Each row is one of 8 point defects in crystals that contain molybdenum, with its calculated maximum shift of a host atom, defect formation energy and outward shift of the neighbours. The method was MACE-MPA-0+D3(BJ), and the program was MACE.

| crystal | crystal structure | defect | max. shift of a host atom (Å) | defect formation energy (eV) | mean outward shift of neighbours (Å) |
|---|---|---|---|---|---|
| WMoSeS3 | P3m1 | Mo vacancy (next to 6 S), cell of 35 atoms | 0.15 | 5.4 | −0.11 |
| Mo2TeSe2S | P2_1/m | S vacancy, cell of 23 atoms | 0.08 | 3.1 | −0.01 |
| WMo3Se2S6 | P-6m2 | Mo vacancy (site 1 of 2), cell of 35 atoms | 0.11 | 5.3 | −0.10 |
| W3MoS8 | Pmm2 | S-on-W antisite (site 1 of 3), cell of 24 atoms | 0.12 | 5.1 | 0.01 |
| Mo2Se3S | P-3m1 | S-on-Mo antisite (next to 3 S and 3 Se), cell of 36 atoms | 0.22 | 5.0 | 0.04 |
| MoSe2 | P6_3/mmc | Mo vacancy, cell of 23 atoms | 0.13 | 3.9 | −0.13 |
| W2Mo2SeS7 | Pm | W-on-Mo antisite (next to 5 S and 1 Se), cell of 24 atoms | 0.04 | 0.1 | 0.00 |
| WMoSe4 | Pmma | Mo-on-W antisite, cell of 24 atoms | 0.08 | −0.3 | 0.00 |

The S-on-Mo antisite in Mo2Se3S has the largest maximum shift of a host atom in the table, 0.22 Å. The W-on-Mo antisite in W2Mo2SeS7 has the smallest maximum shift of a host atom, 0.04 Å. Sort the rows by maximum shift of a host atom, and the defect formation energy mostly rises along with it. Compare the S-on-Mo antisite in Mo2Se3S with the Mo vacancy in WMo3Se2S6. The maximum shift of a host atom is 0.22 Å for the S-on-Mo antisite in Mo2Se3S and 0.11 Å for the Mo vacancy in WMo3Se2S6. The defect formation energy is 5.0 eV and 5.3 eV. So the S-on-Mo antisite in Mo2Se3S has the larger maximum shift of a host atom and yet the lower defect formation energy. Neutral defects only. Each energy assumes atoms are exchanged with the pure elements.